Table of minimum direct gap, mean nearest-neighbour distance and electron affinity for films with (110) faces

We calculate the minimum direct gap, mean nearest-neighbour distance and electron affinity of 13 films with (110) faces with r2SCAN, using VASP, and collect the results below.

| crystal | crystal structure | film | minimum direct gap (eV) | mean nearest-neighbour distance (Å) | electron affinity (eV) |
|---|---|---|---|---|---|
| Rb2ICl(110) | P4/mmm | 8.8 Å | 4.3 | 3.4720 | 1.2 |
| KCl(110) | rock salt | 6.6 Å | 4.9 | 3.0983 | 1.0 |
| SrSe(110) | rock salt | 11.0 Å | 2.1 | 3.0625 | 2.1 |
| SrCl2(110) | fluorite | 12.2 Å | 5.3 | 2.9651 | 1.1 |
| MgPb2Te2Se(110) | I4mm | 6.3 Å | 1.9 | 2.8286 | 3.7 |
| Ba2S3(110) | I4_1md | 6.2 Å | 2.0 | 2.6587 | 2.1 |
| AlAs(110) | zinc blende | 8.0 Å | 2.1 | 2.4288 | 4.1 |
| BeSe(110) | zinc blende | 9.2 Å | 3.4 | 2.1909 | 3.5 |
| MgO(110) | zinc blende | 11.4 Å | 3.7 | 1.9343 | 2.2 |
| LaVO4(110) | I4_1/amd | 5.3 Å | 3.7 | 1.8249 | 3.7 |
| TiO2(110) | I4_1/amd | 5.3 Å | 3.3 | 1.8172 | 4.3 |
| CaC2(110) | I4/mmm | 16.2 Å | 1.9 | 1.6953 | 3.4 |
| SiO2(110) | I-42d | 7.1 Å | 4.3 | 1.5731 | 4.0 |

At 3.4720 Å, the mean nearest-neighbour distance of Rb2ICl(110) is the largest in the set. SiO2(110) has the smallest, 1.5731 Å. The electron affinity and the mean nearest-neighbour distance mostly move in opposite directions across the table. Compare AlAs(110) and CaC2(110). The electron affinity of AlAs(110) is larger, 4.1 eV against 3.4 eV, yet its mean nearest-neighbour distance of 2.4288 Å is larger than the 1.6953 Å of CaC2(110).